This table holds calculated mean nearest-neighbour distance and band gap for 6 sheets that contain mercury. The method was r2SCAN, and the program was GPAW.

<table>
<tr><th>crystal</th><th>mean nearest-neighbour distance (Å)</th><th>band gap (eV)</th></tr>
<tr><td>HgPbSe2</td><td>2.708</td><td>0.641</td></tr>
<tr><td>HgSnS2</td><td>2.561</td><td>0.624</td></tr>
<tr><td>HgBr2</td><td>2.664</td><td>2.587</td></tr>
<tr><td>HgSnSe2</td><td>2.611</td><td>1.661</td></tr>
<tr><td>HgSnTeSe</td><td>2.696</td><td>1.310</td></tr>
<tr><td>HgGeBr6</td><td>2.542</td><td>1.788</td></tr>
</table>

No clear link between band gap and mean nearest-neighbour distance appears here. HgPbSe2 has the largest mean nearest-neighbour distance in the table, 2.708 Å. The smallest belongs to HgGeBr6, with 2.542 Å.